Calculations with MACE-MPA-0, run in MACE, gave the outward shift of the neighbours and defect formation energy of 7 point defects in crystals that contain arsenic, which are listed in the table.

```
crystal    crystal structure                                                       defect  mean outward shift of neighbours (Å)  defect formation energy (eV)
Al4AsP3                   Pm                    P vacancy (site 1 of 3), cell of 31 atoms                                -0.236                         3.712
Al4As3P                P-43m                                 Al vacancy, cell of 31 atoms                                -0.224                         3.498
AlInSbAs              P222_1                                 Al vacancy, cell of 31 atoms                                -0.200                         1.653
GaAs                    R-3m                          Ga-on-As antisite, cell of 28 atoms                                -0.010                         1.227
Ga3In4As7                 C2  Ga-on-As antisite (next to 1 Ga and 3 In), cell of 28 atoms                                -0.040                         1.104
Al8As5P3                  Cm             As-on-P antisite (site 2 of 3), cell of 32 atoms                                 0.061                         0.245
In4AsP3                 Amm2                           P-on-As antisite, cell of 32 atoms                                -0.068                        -0.016
```

Crystals with a higher defect formation energy mostly had a smaller outward shift of the neighbours. The tendency did not hold for the Ga-on-As antisite in GaAs and the P-on-As antisite in In4AsP3. Although the defect formation energy of the Ga-on-As antisite in GaAs was higher (1.227 eV, compared with -0.016 eV), its outward shift of the neighbours came out larger (-0.010 Å, compared with -0.068 Å). We considered neutral defects only, and their energies assumed that atoms were exchanged with the pure elements.